Using the unnamed code with PBEsol, we calculated the Young's modulus and net spin moment per atom of 8 crystals of space group P4/mmm. The table summarises these values.

```
crystal,Young's modulus (GPa),net moment per atom (μB)
NbCrC2,443.36,0.419
TiCrCN,431.96,0.302
HfCrCN,412.24,0.536
NbCo6Mo,313.75,0.424
Mn4Co3Ni,266.26,2.068
Ba2MnFeO6,252.05,0.668
FePd,238.12,1.613
Ca3MnO4,189.89,0.625
```

For the Young's modulus, the two extremes are NbCrC2, at 443.36 GPa, and Ca3MnO4, at 189.89 GPa. Crystals with a larger net spin moment per atom mostly have a lower Young's modulus, although this is a tendency rather than a strict rule. Not every pair follows this. Although Mn4Co3Ni has a larger net spin moment per atom than Ca3MnO4 (2.068 μB against 0.625 μB), its Young's modulus is higher (266.26 GPa against 189.89 GPa). Although NbCrC2 and NbCo6Mo share nearly the same net spin moment per atom, 0.419 μB and 0.424 μB, they differ clearly in Young's modulus, which is 443.36 GPa for NbCrC2 and 313.75 GPa for NbCo6Mo.